### A look at crystals of space group P6_3/mmc through their elastic constant C13, elastic constant C11 and basal-plane phonon-limited resistivity at 300 K

What follows is a table of 8 crystals of space group P6_3/mmc. For each, the elastic constant C13, elastic constant C11 and basal-plane phonon-limited resistivity at 300 K come from calculations with PBEsol, carried out in the unnamed plane-wave code.

```
crystal,C13 (GPa),C11 (GPa),basal-plane phonon-limited resistivity at 300 K (μΩ cm)
HfNbN2,212.64,495.4,60.36
Ti2InB,53.98,216.5,16.05
Au,142.13,223.0,2.65
ZrInNi2,104.66,242.5,17.85
OsB2,238.99,487.6,59.40
Ti2AlN,94.74,330.3,16.56
ZrAlNi2,111.52,260.5,20.64
Zr2GaC,73.41,280.1,18.09
```

The elastic constant C11 and the basal-plane phonon-limited resistivity at 300 K are broadly linked, in that crystals with a higher elastic constant C11 mostly show a higher basal-plane phonon-limited resistivity at 300 K. Compare Ti2AlN and ZrAlNi2: the elastic constant C11 is higher for Ti2AlN (330.3 GPa, against 260.5 GPa), while the basal-plane phonon-limited resistivity at 300 K is lower (16.56 μΩ cm, against 20.64 μΩ cm). The highest elastic constant C11 belongs to HfNbN2 (495.4 GPa), while Ti2InB has the lowest (216.5 GPa).